### Table of Fermi velocity, mean nearest-neighbour distance and density of states near the Fermi level for crystals of three elements

This table covers Fermi velocity, mean nearest-neighbour distance and density of states near the Fermi level for 6 crystals of three elements. The numbers come from calculations. They were run in the unnamed plane-wave code with HSEsol. The mean atomic mass comes straight from the chemical formula. It is not part of the calculations.

```
crystal  structure  mean Fermi velocity (×10⁵ m/s)  mean nearest-neighbour distance (Å)  mean atomic mass (u)  DOS within 0.2 eV of the Fermi level (states/eV per atom)
NiRuSi2       P4mm                            4.03                               2.3115                  54.0                                                      0.210
BaNiCu2        R3m                            6.42                               2.5523                  80.8                                                      0.397
BaNiIr2        R3m                            1.21                               2.5811                 145.1                                                      0.565
MgScCu2    Heusler                            6.13                               2.7461                  49.1                                                      0.543
MgScAu2    Heusler                            9.10                               2.8598                 115.8                                                      0.402
MgScAg2    Heusler                            6.69                               2.8904                  71.3                                                      0.523
```

There is a trend here. Where the mean nearest-neighbour distance is larger, the Fermi velocity is mostly higher as well. An exception is BaNiIr2 compared with NiRuSi2. Its mean nearest-neighbour distance is larger: 2.5811 Å versus 2.3115 Å. Its Fermi velocity is lower: 1.21 ×10⁵ m/s versus 4.03 ×10⁵ m/s. One element moves down its group in MgScCu2 6.13 ×10⁵ m/s, MgScAg2 6.69 ×10⁵ m/s, MgScAu2 9.10 ×10⁵ m/s. Each step raises the Fermi velocity.